# Table of c-axis Drude plasma energy, net spin moment per atom and mean nearest-neighbour distance for crystals of space group P3m1

Calculated c-axis Drude plasma energy, net spin moment per atom and mean nearest-neighbour distance are given below for 6 crystals of space group P3m1. All values were obtained with PBEsol using VASP.

| crystal | c-axis Drude plasma energy (eV) | net moment per atom (μB) | mean nearest-neighbour distance (Å) |
|---|---|---|---|
| FeCoNi | 5.176 | 1.559 | 2.4577 |
| Co2NiRu | 4.729 | 0.778 | 2.4435 |
| Co2RhRu | 5.681 | 0.737 | 2.4740 |
| CoNiCu | 6.052 | 0.701 | 2.4340 |
| AlCo | 4.952 | 0.558 | 2.4302 |
| Al3CoNiRh | 5.170 | 0.089 | 2.4758 |

The c-axis Drude plasma energy shows no obvious dependence on the mean nearest-neighbour distance across the table. Of the crystals listed, CoNiCu has the highest c-axis Drude plasma energy (6.052 eV) and Co2NiRu the lowest (4.729 eV).